The table lists the net spin moments per atom of 8 crystals of space group Cmce, calculated with r2SCAN in VASP. Relaxation of the structures was done separately, with PBE+U, before the present calculations. The mean atomic mass is not a computed result. It follows from the chemical formula.

| crystal | net moment per atom (μB) | mean atomic mass (u) |
|---|---|---|
| Mn2Cd4O7 | 0.000 | 52 |
| MgMn2Ni2O8 | 0.000 | 29 |
| Ba2MnF6 | 0.000 | 49 |
| Ba2Fe2NiO6 | 0.000 | 49 |
| Cd4Ni2O7 | 0.154 | 52 |
| CsBaCoO3 | 0.167 | 63 |
| KMnF5 | 0.429 | 27 |
| Mn3Rh2O8 | 0.846 | 38 |

The net spin moment per atom and the mean atomic mass show no evident connection here.